## Densities of states near the Fermi level of crystals that contain niobium

Here are calculated densities of states near the Fermi level for 13 crystals that contain niobium. The calculations were done with r2SCAN in VASP 6.6.1. The crystal structures were relaxed with LDA before these calculations. The mean atomic mass is not a calculated result. It follows from the formula.

| crystal | structure | mean atomic mass (u) | DOS within 0.2 eV of the Fermi level (states/eV per atom) |
|---|---|---|---|
| TaNbCo6 | P4/mmm | 78.43 | 0.69 |
| TiTaNbC3 | P3m1 | 59.63 | 0.30 |
| Nb3CN2 | R32 | 53.12 | 0.41 |
| NbMoAs2 | Imm2 | 84.67 | 0.47 |
| Nb2Te | P-3m1 | 104.47 | 0.90 |
| TaNb2CN2 | Immm | 67.80 | 0.40 |
| ZrNb4N5 | I4/mmm | 53.29 | 0.37 |
| Ta2Nb2Bi3As | C2 | 156.20 | 0.26 |
| TaNb3N4 | P3m1 | 64.46 | 0.52 |
| HfNb2VN4 | P2/m | 58.91 | 0.52 |
| TaNbVN3 | P3m1 | 61.14 | 0.09 |
| HfNb2CN2 | P3m1 | 67.39 | 0.39 |
| Hf2TaNbCN3 | P4mm | 85.61 | 0.34 |

Knowing the density of states near the Fermi level of a crystal here tells you little about its mean atomic mass. Density of states near the Fermi level ranges from 0.09 states/eV per atom for TaNbVN3 up to 0.90 states/eV per atom for Nb2Te.